# Crystals that contain selenium: calculated density, minimum optical phonon frequency, shear modulus and maximum zone-centre phonon frequency without LO shift

Calculations with Stillinger-Weber in LAMMPS 22 Jul 2025 supplied the density, minimum optical phonon frequency, shear modulus and maximum zone-centre phonon frequency without LO shift shown here for 13 crystals that contain selenium.

```
crystal      structure  density (g/cm³)  min. optical phonon at Γ (cm⁻¹)  shear modulus (GPa)  max. phonon at Γ, no LO shift (cm⁻¹)
Hg6Te2SeS3        P3m1             8.03                            21.28                 17.0                                334.80
Hg5Te2Se3          R3m             8.20                            23.12                 16.3                                209.24
ZnCd7Se8          P3m1             5.71                            24.69                 30.6                                307.90
Zn5TeSe4           R3m             5.33                            39.85                 31.5                                329.21
Cd7Te5SeS           Cm             5.76                            50.74                 23.0                                341.15
ZnHgSe2             Cm             6.95                            51.21                 22.4                                313.18
Zn3CdTe2Se2      P-4m2             5.61                            56.83                 25.4                                318.17
Zn4Cd4Te7Se       P3m1             5.78                            56.98                 22.1                                286.20
Zn6TeSe3S2          Cm             4.98                            71.86                 32.7                                436.62
Cd3TeSeS          Imm2             5.57                            74.23                 27.7                                363.34
ZnSe          wurtzite             5.26                            77.06                 27.1                                337.81
Zn3TeSe2          Imm2             5.39                            89.89                 33.1                                324.17
ZnCd5SeS5           P2             4.91                           100.38                 37.7                                415.98
```

Across the table, density mostly falls as shear modulus increases, so a higher shear modulus tends to mean a lower density. Consider ZnCd7Se8 and ZnSe. Although the shear modulus of ZnCd7Se8 is higher (30.6 GPa against 27.1 GPa), its density is higher: 5.71 g/cm³ against 5.26 g/cm³.